Using VASP with HSE06, the minimum direct gap, electron affinity and ionisation energy of 9 films with (100) faces that contain oxygen were calculated, and they are listed in the following table. The calculations used crystal structures that had been relaxed beforehand with PBEsol.

| crystal | crystal structure | film | minimum direct gap (eV) | electron affinity (eV) | ionisation energy (eV) |
|---|---|---|---|---|---|
| GeO2(100) | P4_32_12 | 10.0 Å | 5.0 | 4.7 | 9.7 |
| TiO2(100) | P4_2/mnm | 4.6 Å | 4.8 | 4.2 | 9.1 |
| HfTiO4(100) | Pmn2_1 | 3.9 Å | 5.9 | 2.8 | 8.7 |
| YVO4(100) | I4_1/amd | 10.7 Å | 4.5 | 4.1 | 8.4 |
| LaTaSi2O8(100) | I-4m2 | 6.9 Å | 4.8 | 3.6 | 8.3 |
| Zr5Ti5S2O18(100) | – | 10 Å, S at the surface | 3.8 | 4.3 | 8.1 |
| LiGaO2(100) | Pna2_1 | 13.5 Å | 3.6 | 3.2 | 6.8 |
| HfWO4(100) | P2_1 | 9.8 Å | 1.1 | 4.2 | 5.0 |
| Ca4P2O(100) | I4/mmm | 8.9 Å | 1.3 | 1.9 | 3.2 |

The minimum direct gap ranges from 1.1 eV for HfWO4(100) to 5.9 eV for HfTiO4(100). Crystals with a larger minimum direct gap mostly have a higher ionisation energy as well. HfTiO4(100) goes against this tendency: its minimum direct gap is larger than that of GeO2(100) (5.9 eV against 5.0 eV), yet its ionisation energy is lower (8.7 eV against 9.7 eV). For the 3 crystals that contain titanium, the mean minimum direct gap comes to 4.8 eV. The remaining crystals have a mean of 3.4 eV.